Crystals that contain nitrogen: effective hole mass, effective electron mass and minimum direct gap

The table below gives the effective hole mass, effective electron mass and minimum direct gap of 6 crystals that contain nitrogen. All values come from LDA calculations carried out in PySCF. We take the crystal structures from relaxations carried out beforehand with PBE.

| crystal | hole mass (mₑ) | electron mass (mₑ) | minimum direct gap (eV) |
|---|---|---|---|
| GaN (wurtzite) | 0.43 | 0.154 | 1.66 |
| AlGaPN (Pmc2_1) | 0.39 | 0.203 | 0.75 |
| ScGaN2 (P3m1) | 2.46 | 0.206 | 2.12 |
| YScGaN3 (P3m1) | 0.59 | 0.363 | 1.73 |
| ScAlGaN3 (P3m1) | 0.68 | 0.459 | 1.90 |
| ScAlInN3 (P3m1) | 0.68 | 0.502 | 2.10 |

A larger effective hole mass tends to go with a larger minimum direct gap in this table. The minimum direct gap spans a range from 0.75 eV for AlGaPN to 2.12 eV for ScGaN2.